Calculated elastic constant C12 and Poisson's ratio for crystals that contain selenium

For 7 crystals that contain selenium, the elastic constant C12 and Poisson's ratio were computed at the PBEsol level with the unnamed plane-wave code. The values are given in the table.

```
crystal,structure,C12 (GPa),Poisson's ratio
Zn3Te2Se,P3m1,37,0.298
Mg2TeSe,R3m,31,0.354
MgZn3Se4,P3m1,46,0.328
InCd2AgSe4,I-42m,48,0.372
Cd5HgSeS5,P31m,51,0.372
Zn2CdHgSe4,R3m,41,0.346
Pb2TeSe,R-3m,24,0.257
```

The calculations placed Cd5HgSeS5 at the top of the range in elastic constant C12, with 51 GPa, and Pb2TeSe at the bottom, with 24 GPa. Crystals with a higher Poisson's ratio mostly showed a higher elastic constant C12 as well.

The tendency did not hold for Mg2TeSe compared with MgZn3Se4: with a higher Poisson's ratio (0.354 against 0.328), Mg2TeSe had a lower elastic constant C12, 31 GPa against 46 GPa. Averaged over the 3 crystals that contain tellurium, the elastic constant C12 was 31 GPa. The remaining crystals averaged 46 GPa.